The table below holds surface energy, band gap and electron affinity for 6 films that contain hydrogen. All values were calculated with PBE using SIESTA.

```
crystal	crystal structure	film	surface energy (J/m²)	band gap (eV)	electron affinity (eV)
BaHCl(100)	P4/nmm	4.4 Å	0.40	4.396	1.000
LiH(110)	rock salt	5.6 Å	0.79	3.388	0.929
LaH2F(11-20)	P6/mmm	4.1 Å	0.47	3.263	1.485
CaH2(010)	Pnma	7.1 Å	0.66	3.237	1.140
RbKH2(11-20)	R-3m	6.2 Å	0.32	2.140	0.728
Sr2PH(11-20)	P3m1	8.8 Å	0.61	1.490	1.309
```

Surface energy and electron affinity show no consistent trend here. LaH2F(11-20) has the largest electron affinity in the table, 1.485 eV. RbKH2(11-20) has the smallest, 0.728 eV.